I used VASP with PBEsol to calculate the band gap, density and volume per atom of 8 crystals of space group Imma that contain sulfur. The table collects the results.

| crystal | band gap (eV) | density (g/cm³) | volume per atom (Å³) |
|---|---|---|---|
| Ca3SiS | 0.596 | 2.178 | 27.500 |
| Sr3SiS | 0.480 | 3.244 | 33.068 |
| SnSeS | 0.264 | 5.132 | 24.777 |
| Pb4Se3S | 0.165 | 8.208 | 27.762 |
| Sn4Se3S | 0.000 | 6.031 | 25.601 |
| Mg3SiS | 0.000 | 2.077 | 21.276 |
| MoS3 | 0.000 | 4.291 | 18.589 |
| MoSnS4 | 0.000 | 4.347 | 21.830 |

One element changes down its group in Mg3SiS 0.000 eV, Ca3SiS 0.596 eV, Sr3SiS 0.480 eV, and the band gap follows no single direction. As a rule, the band gap and the volume per atom rise together in this table, though not in every case. The tendency does not hold for Ca3SiS and Sr3SiS. The band gap of Ca3SiS is larger (0.596 eV against 0.480 eV), but its volume per atom (27.500 Å³) is smaller than that of Sr3SiS (33.068 Å³). Calculated with PBEsol, band gaps are usually smaller than those found in measurements.